Reading a table of formation energy and volume per atom for crystals of three elements

Each row of the table is one of 20 crystals of three elements, and the columns give the formation energy and volume per atom. These values were obtained by calculation with MS2 in GPAW.

| crystal | structure | formation energy (eV/atom) | volume per atom (Å³) |
|---|---|---|---|
| GaBN2 | R3m | -0.39 | 8.811 |
| NaLi3H4 | Pm-3m | -0.40 | 9.539 |
| LiCu2Ge | Heusler | -0.19 | 12.264 |
| KNbO3 | R3m | -2.60 | 12.950 |
| GaBP2 | P3m1 | -0.15 | 15.934 |
| Nb2SiS | P6_3/mmc | -0.48 | 16.080 |
| InHF2 | P4/mmm | -1.52 | 16.344 |
| RbClO3 | R3m | -0.67 | 17.864 |
| Na3Cl2F | I4/mmm | -2.11 | 19.220 |
| YHF2 | P4/mmm | -2.82 | 20.031 |
| CsClO3 | R3m | -0.68 | 20.143 |
| AlGa3P4 | P-43m | -0.50 | 20.666 |
| In3BP4 | P-43m | -0.09 | 21.340 |
| Ge4TeSe3 | R3m | -0.15 | 23.203 |
| CsCu3S2 | P-3m1 | -0.49 | 27.185 |
| Cd2TeSe | P-4m2 | -0.48 | 31.270 |
| Cd2TeSe | R3m | -0.47 | 31.277 |
| Cd2PbSe3 | I-4m2 | -0.44 | 31.803 |
| Al2CdTe4 | I-4 | -0.49 | 32.340 |
| CsLi3S2 | P-3m1 | -1.11 | 32.671 |

Start by finding the ends of the range. In3BP4 has the highest formation energy in the table, -0.09 eV/atom, and YHF2 has the lowest formation energy, -2.82 eV/atom. Plotting volume per atom against formation energy for these crystals would give no clear trend. Averaged over the 3 crystals that contain fluorine, the formation energy is -2.15 eV/atom, compared with -0.58 eV/atom for the remaining crystals.